**Computed outward shift of the neighbours, maximum gap near the Fermi level and maximum shift of a host atom for a set of point defects in crystals that contain carbon**

We compute the outward shift of the neighbours, maximum gap near the Fermi level and maximum shift of a host atom of 9 point defects in crystals that contain carbon with PBEsol, using the unnamed code, and collect the results in the table below.

```
crystal       crystal structure                                                                                       defect  mean outward shift of neighbours (Å)  max. gap near the Fermi level (eV)  max. shift of a host atom (Å)
Si3SnC4                    P3m1         Si vacancy (site 2 of 3), −1.5% biaxial strain in the (0001) plane, cell of 31 atoms                                  0.19                                 0.5                           0.32
ScInCS                     P3m1                                                                  C vacancy, cell of 35 atoms                                 -0.05                                 0.5                           0.29
SiPbTeC                       –                                                   Te-on-Pb antisite, sheet, cell of 36 atoms                                 -0.13                                 0.7                           0.22
SiC                      P6_3mc                                                   Si vacancy (site 2 of 2), cell of 31 atoms                                  0.26                                 0.7                           0.33
SiC4                       R-3m                                                           C-on-Si antisite, cell of 70 atoms                                 -0.20                                 0.9                           0.20
TiSiC2                      R3m  C vacancy (next to 3 Si and 1 Ti), −1% biaxial strain in the (0001) plane, cell of 63 atoms                                  0.03                                 1.0                           0.20
GeC                        P3m1                                                   Ge vacancy (site 4 of 5), cell of 29 atoms                                  0.17                                 1.1                           0.18
K2PdC2                    P-3m1                                                                 Pd vacancy, cell of 29 atoms                                  0.01                                 1.5                           0.10
LiH3C3N3ClO3                R3m                                                                  O vacancy, cell of 27 atoms                                 -0.20                                 3.3                           0.20
```

The maximum gap near the Fermi level and the maximum shift of a host atom run in opposite directions: where the maximum gap near the Fermi level is larger, the maximum shift of a host atom is usually smaller. Compared with the C vacancy in ScInCS, the Si vacancy in SiC has a larger maximum gap near the Fermi level (0.7 eV against 0.5 eV), yet a larger maximum shift of a host atom (0.33 Å against 0.29 Å), contrary to the trend. The 5 crystals that contain silicon have a mean maximum gap near the Fermi level of 0.8 eV, and the remaining ones a mean maximum gap near the Fermi level of 1.6 eV.